This table holds calculated values of the net spin moment per atom and band gap for 15 crystals that contain iron, obtained with LDA+U in GPAW 26.7.0. The crystal structures come from an earlier relaxation with PBE. Unlike the other values, the mean atomic mass follows from the formula and requires no calculation.

| crystal | net moment per atom (μB) | band gap (eV) | mean atomic mass (u) |
|---|---|---|---|
| TaFePb2Se6 (Fm-3m) | 0.46 | 0.0 | 112.50 |
| LaFeBiO (P4/nmm) | 0.85 | 0.0 | 104.93 |
| InFeBi2O6 (R3) | 0.50 | 2.0 | 68.46 |
| FeRuBi2O6 (R3) | 0.59 | 0.0 | 67.09 |
| AlFeBi2O6 (R3) | 0.50 | 1.9 | 59.68 |
| CaTaFePbO6 (F-43m) | 0.50 | 1.3 | 58.01 |
| CdFeO2 (Pmmm) | 0.00 | 0.0 | 50.06 |
| FeRuSb2O6 (R3) | 0.40 | 0.0 | 49.64 |
| Fe2SbAsO6 (R3m) | 1.00 | 1.5 | 40.44 |
| LaTiFe2O6 (P3m1) | 0.90 | 0.0 | 39.45 |
| NaNb2FeO6 (P4/mmm) | 0.38 | 0.0 | 36.06 |
| Ti2FeRuO6 (R3) | 0.40 | 0.5 | 34.86 |
| Fe2OF3 (Cmcm) | 1.50 | 0.0 | 30.78 |
| Ga2FeF9 (P-3m1) | 0.42 | 3.3 | 30.52 |
| AlGaFeF9 (P3m1) | 0.42 | 3.2 | 26.96 |

The net spin moment per atom is largest for Fe2OF3, at 1.50 μB, and smallest for CdFeO2, at 0.00 μB. Comparing the mean atomic mass with the net spin moment per atom, we see no consistent pattern in this table. The mean atomic mass hardly separates Fe2OF3 (30.78 u) from Ga2FeF9 (30.52 u), yet their net spin moment per atom does: 1.50 μB against 0.42 μB.

The calculations do not establish that all of these crystals can be made. Several of them exist only in theory.